# Computed band gap on the k-point mesh and maximum atomic spin moment of crystals of space group I4cm that contain oxygen

Calculations with r2SCAN in VASP 6.6.1 give the band gap on the k-point mesh and maximum atomic spin moment of 9 crystals of space group I4cm that contain oxygen. The table collects the results. Before these calculations, all structures were relaxed with PBE+U. Zero stands for any gap under 0.1 eV. The mean atomic mass depends only on the formula. It is therefore not an outcome of the calculations.

```
crystal     mean atomic mass (u)  gap on the k-point mesh (eV)  max. spin moment of an atom (μB)
Mg2VAs2O9                     28                          2.07                              1.08
Mg2VP2O9                      22                          2.07                              1.09
VNi2P2O9                      27                          1.80                              1.72
MnHg2As2O9                    54                          0.29                              2.55
MnZn2P2O9                     28                          0.10                              2.60
CaCo2B2O6                     25                          0.00                              2.61
MnZn2As2O9                    34                          0.00                              2.63
VCo2P2O9                      27                          1.41                              2.71
FeCo2As2O9                    33                          0.00                              3.36
```

We may divide the table into two groups. The 4 crystals that contain vanadium have a mean band gap on the k-point mesh of 1.84 eV. The others have one of 0.08 eV. Crystals with a larger maximum atomic spin moment tend to have a smaller band gap on the k-point mesh. The rule is not strict. VCo2P2O9 is an exception. Its maximum atomic spin moment is larger than that of MnZn2P2O9 (2.71 μB against 2.60 μB). Yet its band gap on the k-point mesh, 1.41 eV, is larger than that of MnZn2P2O9, 0.10 eV.